### A look at the electron affinity, ionisation energy and band gap of films with (11-20) faces

The table below lists the electron affinity, ionisation energy and band gap of 9 films with (11-20) faces. I calculated all values with WC in SIESTA. Before these calculations, I had relaxed the crystal structures with PBEsol.

| crystal | crystal structure | film | electron affinity (eV) | ionisation energy (eV) | band gap (eV) |
|---|---|---|---|---|---|
| ZnBe3Se2S2(11-20) | R3m | 3.6 Å | 2.8 | 6.617 | 3.776 |
| AlInO3(11-20) | R3m | 8.1 Å | 5.0 | 6.553 | 1.565 |
| MgCdSeS(11-20) | R3m | 8.3 Å | 3.8 | 6.210 | 2.367 |
| GaAs(11-20) | wurtzite | 4.0 Å | 3.7 | 5.468 | 1.811 |
| GaIn2SbAs2(11-20) | P3m1 | 4.3 Å | 3.6 | 5.042 | 1.471 |
| GaIn4As5(11-20) | R3m | 6.4 Å | 4.5 | 4.920 | 0.399 |
| SnPb4TeSe4(11-20) | R3m | 6.5 Å | 4.0 | 4.468 | 0.450 |
| Tl3AsSe3(11-20) | R3m | 4.9 Å | 2.7 | 4.423 | 1.731 |
| ScAlN2(11-20) | R-3m | 6.1 Å | 2.5 | 3.680 | 1.189 |

I see a general tendency for the ionisation energy to be higher when the band gap is larger. It is a tendency, not a law. The rule does not hold for GaAs(11-20) compared with AlInO3(11-20). Its band gap is larger (1.811 eV versus 1.565 eV), but its ionisation energy is lower (5.468 eV versus 6.553 eV). A further case is Tl3AsSe3(11-20) compared with GaIn2SbAs2(11-20). Here Tl3AsSe3(11-20) has the larger band gap (1.731 eV, against 1.471 eV for GaIn2SbAs2(11-20)), and still its ionisation energy of 4.423 eV is lower than the 5.042 eV I obtained for GaIn2SbAs2(11-20). The largest band gap in the table belongs to ZnBe3Se2S2(11-20), at 3.776 eV, and the smallest to GaIn4As5(11-20), at 0.399 eV.